Calculated Young's modulus, elastic constant C11 and minimum optical phonon frequency of crystals that contain cobalt

For 15 crystals that contain cobalt, the table gives the Young's modulus, elastic constant C11 and minimum optical phonon frequency as calculated with PET-OMat-S. The calculations were run in UPET.

```
crystal              Young's modulus (GPa)  C11 (GPa)  min. optical phonon at Γ (cm⁻¹)
Mg4CdCoO6 (P-3m1)                    205.1     266.00                             75.7
Co4NiSi10 (I4/mmm)                   174.5     259.68                             95.4
TiAlCoIr (P4mm)                      201.9     264.84                            139.5
Co3Rh (Cu3Au type)                   208.9     181.81                            125.5
ZnCo (P6/mmm)                        130.3     207.08                             47.1
HfTiCoSi2 (I-4m2)                    135.8     198.47                            107.6
Mn3Co2PtSb3 (P3m1)                   113.9     166.83                             61.9
CoNi2IrSi8 (P4mm)                    124.3     218.98                             82.0
SrCoNO2 (P4/mmm)                     120.2     158.65                           −130.4
TiCoRu3Si10 (R3m)                    129.2     185.56                             59.4
Al4Co2CuRu (I4/mmm)                  224.7     283.21                            136.7
InCo3O6 (R3)                         251.0     328.10                            156.5
Fe2CoPt5 (I4/mmm)                    247.7     347.19                             51.5
TiCo2Si2 (I4/mmm)                    195.9     248.75                            156.1
Co3Ni4Ge4 (P3m1)                     135.6     268.34                             54.4
```

Of the crystals in the table, InCo3O6 has the highest Young's modulus, at 251.0 GPa, and Mn3Co2PtSb3 has the lowest, at 113.9 GPa. The elastic constant C11 mostly follows the Young's modulus, so that a higher Young's modulus tends to come with a higher elastic constant C11. Co3Ni4Ge4 and Co3Rh are one counterexample. The Young's modulus of Co3Rh (208.9 GPa) is higher than that of Co3Ni4Ge4 (135.6 GPa), but the elastic constant C11 of Co3Rh (181.81 GPa) is lower than that of Co3Ni4Ge4 (268.34 GPa). In the phonon table, a negative frequency stands for an imaginary one. An imaginary frequency means that the structure is not stable in this form.